## Table of net spin moment per atom outside the frozen 4f shells and volume per atom for crystals that contain terbium

Below are 15 crystals that contain terbium with their net spin moment per atom outside the frozen 4f shells and volume per atom. The values come from calculations with PBE+U, run in VASP 6.6.1. The calculations do not give the mean atomic mass. The formula does.

| crystal | structure | net moment per atom, without frozen 4f (μB) | mean atomic mass (u) | volume per atom (Å³) |
|---|---|---|---|---|
| Gd4Tb5Mg5Au4 | P4/mmm | 1.687 | 129.61 | 26.6 |
| Gd2Tb6Ir5C12 | C2/m | 0.568 | 94.93 | 15.3 |
| GdTbMg8Au2 | Cmmm | 0.000 | 75.38 | 23.5 |
| GdTbPt2Si4 | Immm | 0.000 | 102.34 | 18.3 |
| Tb2MnZn2O7 | P-42_1m | 0.250 | 51.30 | 13.1 |
| Gd3Tb2Pt3 | P6_3/mcm | 2.816 | 171.86 | 24.9 |
| Sm3TbFe4O12 | P-42m | 0.000 | 51.27 | 11.7 |
| Ba5TbV4O15 | P1 | 0.120 | 51.57 | 13.8 |
| TbCoO3 | Pnma | 0.000 | 53.17 | 10.6 |
| GdTbOs2Sn4 | Immm | 0.000 | 146.44 | 23.7 |
| Tb2MnSbO7 | Imma | 0.364 | 55.14 | 12.6 |
| Tb2MnNiO6 | P2_1/c | 0.500 | 52.75 | 11.2 |
| BaTbFe3O7 | Cmm2 | 0.417 | 47.98 | 15.3 |
| EuTbNi2B8 | I4/mmm | 0.580 | 42.90 | 10.4 |
| NdEuTbO4 | Pnma | 1.000 | 74.16 | 15.5 |

The volume per atom and the mean atomic mass tend to rise together. A larger volume per atom mostly goes with a higher mean atomic mass. Compare BaTbFe3O7 and TbCoO3. BaTbFe3O7 has a larger volume per atom, 15.3 Å³ against 10.6 Å³. Yet its mean atomic mass is lower, 47.98 u against 53.17 u. The volume per atom ranges from 10.4 Å³ for EuTbNi2B8 to 26.6 Å³ for Gd4Tb5Mg5Au4. Split the table into the 6 crystals that contain gadolinium and the rest. The mean volume per atom is 22.1 Å³ for the first group and 12.7 Å³ for the second.